We look at 16 point defects in crystals that contain nitrogen. Their defect formation energy and gap between filled and empty levels were calculated with PBE. The code was VASP.

| crystal | crystal structure | defect | defect formation energy (eV) | gap between filled and empty levels (eV) |
|---|---|---|---|---|
| Al2PN | R3m | Li interstitial, +0.75% biaxial strain in the (0001) plane, cell of 29 atoms | -0.100 | 0.000 |
| Y3Sc2AlN6 | P3m1 | Y-on-Sc antisite (site 2 of 2), cell of 36 atoms | 0.571 | 0.182 |
| AlIn7N8 | P-42m | H interstitial, cell of 33 atoms | 0.740 | 0.000 |
| Ga3In5N8 | P-4 | H interstitial, cell of 33 atoms | 0.971 | 0.000 |
| GaInN2 | P-4m2 | In-on-Ga antisite, cell of 32 atoms | 1.109 | 0.185 |
| Si4GeSnN8 | Pm | N vacancy (site 1 of 8), cell of 27 atoms | 1.889 | 0.016 |
| Sc4AlN5 | R-3m | Li interstitial, cell of 41 atoms | 1.957 | 0.000 |
| Sc3AlN4 | I4/mmm | N interstitial, cell of 33 atoms | 2.791 | 0.000 |
| YSc6AlN8 | C2/m | N vacancy (next to 1 Al, 4 Sc and 1 Y), cell of 31 atoms | 3.103 | 0.000 |
| ScN | I4/mmm | N vacancy, −3% biaxial strain in the (001) plane, cell of 31 atoms | 3.317 | 0.000 |
| In5BN6 | Cm | In interstitial, cell of 37 atoms | 3.710 | 0.000 |
| ScGaN2 | R-3m | Ga-on-Sc antisite, +1% biaxial strain in the (0001) plane, cell of 28 atoms | 3.829 | 1.746 |
| Si3Ge3N8 | Cc | N vacancy (site 8 of 8), cell of 27 atoms | 4.227 | 0.000 |
| Al5GaN6 | R3 | N vacancy (site 4 of 4), cell of 47 atoms | 5.186 | 0.209 |
| Ga3AlN4 | P-43m | Ga vacancy, cell of 31 atoms | 6.957 | 0.397 |
| Y2ScAlN4 | R3m | Sc vacancy (site 2 of 2), cell of 47 atoms | 8.658 | 0.000 |

In this table, defect formation energy and gap between filled and empty levels show no clear relation. The Sc vacancy in Y2ScAlN4 has the highest defect formation energy, at 8.658 eV. The Li interstitial in Al2PN has the lowest, at -0.100 eV.